Using UPET 0.3.1 with PET-OMat-S+D3(BJ), I obtained mean nearest-neighbour distance, density, elastic constant C13 and longitudinal speed of sound for 15 crystals that contain tellurium. These are listed in the table.

\begin{tabular}{lrrrrr}
\hline
crystal & structure & mean nearest-neighbour distance (Å) & density (g/cm³) & C13 (GPa) & longitudinal speed of sound (km/s) \\
\hline
Al6TeO12 & R-3 & 1.879 & 4.581 & 157 & 9.00 \\
Zn2TeS & P3m1 & 2.413 & 5.079 & 34 & 4.19 \\
Zn2Hg2TeSe2S & P3m1 & 2.501 & 6.702 & 38 & 3.32 \\
Cd6TeS5 & P31m & 2.560 & 5.004 & 39 & 3.85 \\
Mg4Te2SeS & P-42m & 2.561 & 3.415 & 39 & 4.30 \\
Zn2CdTe2Se & I-4m2 & 2.596 & 5.657 & 40 & 3.71 \\
ZnCd2Te2Se & P3m1 & 2.637 & 5.681 & 30 & 3.37 \\
MgCd2Te2Se & P3m1 & 2.697 & 5.056 & 29 & 3.40 \\
In2GeTe & I-42d & 2.706 & 5.428 & 33 & 3.46 \\
Ga2Te5 & I4/m & 2.716 & 6.088 & 12 & 2.88 \\
ZnHg2Te3 & I-4m2 & 2.744 & 7.187 & 37 & 2.93 \\
Cd2HgTe2Se & P3m1 & 2.748 & 6.403 & 29 & 3.04 \\
MgHgTe2 & R3m & 2.793 & 5.859 & 26 & 3.00 \\
CdHg4Te5 & I-4m2 & 2.834 & 7.349 & 36 & 2.84 \\
In2Te5 & I4/m & 2.870 & 6.143 & 12 & 2.73 \\
\hline
\end{tabular}

The longitudinal speed of sound and the density tend to move in opposite directions: a higher longitudinal speed of sound usually comes with a lower density. An exception is Zn2Hg2TeSe2S: its longitudinal speed of sound (3.32 km/s) is higher than that of Ga2Te5 (2.88 km/s), yet its density (6.702 g/cm³) is higher than that of Ga2Te5 (6.088 g/cm³).